Maximum atomic spin moment and gap between filled and empty levels computed for a set of point defects in crystals that contain aluminium

We ran PBE0 calculations in VASP on 10 point defects in crystals that contain aluminium and collected their maximum atomic spin moment and gap between filled and empty levels in the table below. The atomic positions and cell shapes used here were obtained earlier with r2SCAN.

\begin{tabular}{lrrrr}
\hline
crystal & crystal structure & defect & max. spin moment of an atom (μB) & gap between filled and empty levels (eV) \\
\hline
InAlN2 & R3m & C-doped, cell of 28 atoms & 0.27 & 0.000 \\
AlGa2In3P6 & P3m1 & P vacancy (site 5 of 6), cell of 35 atoms & 0.17 & 0.000 \\
Al3Ga3Bi2As4 & Cm & Ga-on-As antisite (site 2 of 2), cell of 48 atoms & 0.17 & 0.667 \\
KAlSiO4 & P31c & 25\% Ba & 0.06 & 0.959 \\
AlAgTe2 & I-42d & Ge-doped, cell of 40 atoms & 0.11 & 1.103 \\
GaAlP2 & P3m1 & Ga vacancy, cell of 35 atoms & 0.28 & 1.190 \\
AlN & wurtzite & Al vacancy, cell of 35 atoms & 0.47 & 1.706 \\
ScAlO3 & R32 & Ge-doped, cell of 40 atoms & 0.35 & 1.901 \\
AlBN2 & P3m1 & N vacancy (next to 1 B), cell of 35 atoms & 0.28 & 2.424 \\
ScAl2N3 & P6\_3mc & 4.17\% C & 0.35 & 2.558 \\
\hline
\end{tabular}

There is a rough trend in the table: a larger maximum atomic spin moment mostly comes with a larger gap between filled and empty levels. Take C-doped InAlN2 (maximum atomic spin moment 0.27 μB, gap between filled and empty levels 0.000 eV) and Ge-doped AlAgTe2 (maximum atomic spin moment 0.11 μB, gap between filled and empty levels 1.103 eV). The first has the larger maximum atomic spin moment, but its gap between filled and empty levels is smaller, which goes against the trend. A further exception comes from comparing the P vacancy in AlGa2In3P6 with KAlSiO4 with 25% Ba. For maximum atomic spin moment, the P vacancy in AlGa2In3P6 reaches 0.17 μB and KAlSiO4 with 25% Ba reaches 0.06 μB, so the maximum atomic spin moment of the P vacancy in AlGa2In3P6 is larger. Even so, the gap between filled and empty levels of the P vacancy in AlGa2In3P6 (0.000 eV) is smaller than that of KAlSiO4 with 25% Ba (0.959 eV). Split the table in two: the 4 crystals that contain nitrogen average 0.34 μB in maximum atomic spin moment, and the rest average 0.19 μB. The largest maximum atomic spin moment belongs to the Al vacancy in AlN, with 0.47 μB, and the smallest maximum atomic spin moment to KAlSiO4 with 25% Ba, with 0.06 μB.